Below are minimum direct gaps of 7 crystals that contain nitrogen, calculated with r2SCAN using VASP 6.6.1. Geometries come from an earlier relaxation with PBEsol. Mean atomic masses are from the formulas, not from the runs.

| crystal | mean atomic mass (u) | minimum direct gap (eV) |
|---|---|---|
| AlGa2BN4 (Cm) | 29.2 | 3.24 |
| ScAl2N3 (I-4m2) | 23.5 | 2.96 |
| YGa3N4 (P-43m) | 44.3 | 2.28 |
| AlGa2In2N5 (Imm2) | 46.6 | 1.30 |
| ZnGa6SiN8 (Pm) | 39.0 | 2.07 |
| Y3Sc2B3N8 (Pm) | 31.3 | 1.17 |
| AlSnBrN2 (I-4m2) | 50.7 | 0.89 |

The minimum direct gap and the mean atomic mass tend to move in opposite directions: larger minimum direct gap, lower mean atomic mass. Compare YGa3N4 and Y3Sc2B3N8: the minimum direct gap of YGa3N4 is larger (2.28 eV against 1.17 eV), while its mean atomic mass is higher (44.3 u against 31.3 u). The minimum direct gap ranges from 0.89 eV for AlSnBrN2 to 3.24 eV for AlGa2BN4.

Calculations like these don't show whether all of these crystals can be made, and some exist only on paper.